# Exercise: formation energy and volume per atom for crystals that contain tellurium

The table lists the formation energy and volume per atom of 18 crystals that contain tellurium. All values were calculated with PET-OMAD-S in UPET.

```
crystal       structure  formation energy (eV/atom)  volume per atom (Å³)
SiGeSn2Te8         Pmmm                      0.1901                  31.9
Mg2CdHg2Te5      C222_1                     -0.4503                  34.0
Zn2TeSe              Cm                     -0.5221                  25.1
TaCu3Te4          P-43m                     -0.1968                  25.2
Ga2TeS           P4/mmm                     -0.2530                  21.3
GaIn3Te4          I-42m                     -0.2591                  29.6
Rb2Cu2TeSe         P4mm                     -0.5104                  26.1
Zn2Hg4Te3Se3         Pm                     -0.2621                  29.3
GaGeSbTe4         I-4m2                     -0.0310                  28.2
Sc2GeTe2Se2       I-4m2                     -0.9887                  25.6
Mg2PbTe2Se         Imm2                     -0.6512                  34.8
Sn6Te2Se3S           Pm                     -0.3895                  27.3
Mg4Te3S           Pm-3m                     -0.9058                  23.8
ZnBeCdTe3            Cc                     -0.3576                  27.7
HgPb2TeSe2         Immm                     -0.3281                  27.9
HgCdTe2          Pmc2_1                     -0.2532                  34.4
LiTa2AgTe6         C2/m                     -0.3545                  24.8
Pd4Te5Se3          P3m1                     -0.3317                  22.0
```

The formation energy ranges from -0.9887 eV/atom for Sc2GeTe2Se2 to 0.1901 eV/atom for SiGeSn2Te8. The volume per atom and the formation energy show no clear relation in this table. 3 crystals in the table contain magnesium. Their mean formation energy is -0.6691 eV/atom. The other crystals have a mean formation energy of -0.3232 eV/atom.